## Mean nearest-neighbour distance and surface energy of films with (11-20) faces

The mean nearest-neighbour distance and surface energy in the following table were computed in UPET with PET-OMat-S, for 9 films with (11-20) faces.

| crystal | crystal structure | film | mean nearest-neighbour distance (Å) | surface energy (J/m²) |
|---|---|---|---|---|
| SnPbSe2(11-20) | R-3m | 4.3 Å | 2.792 | 0.15 |
| BaNa9(11-20) | P-6m2 | 5.8 Å | 3.633 | 0.19 |
| GaCuS2(11-20) | P3m1 | 3.7 Å | 2.217 | 0.20 |
| MnCdS2(11-20) | R3m | 4.1 Å | 2.379 | 0.35 |
| InAs(11-20) | wurtzite | 4.3 Å | 2.625 | 0.35 |
| LiPd(11-20) | WC type | 8.2 Å | 2.605 | 1.10 |
| NaFeO2(11-20) | R-3m | 9.2 Å | 2.063 | 1.11 |
| Si3GeSn2C4(11-20) | P3m1 | 6.9 Å | 1.982 | 1.13 |
| AlN(11-20) | wurtzite | 9.4 Å | 1.853 | 2.26 |

The surface energy ranges from 0.15 J/m² for SnPbSe2(11-20) to 2.26 J/m² for AlN(11-20). Looking down the columns, the crystals with the larger mean nearest-neighbour distance usually have the lower surface energy. This does not hold for LiPd(11-20) and GaCuS2(11-20). Although LiPd(11-20) has a larger mean nearest-neighbour distance, 2.605 Å against 2.217 Å, its surface energy of 1.10 J/m² is higher than the 0.20 J/m² of GaCuS2(11-20).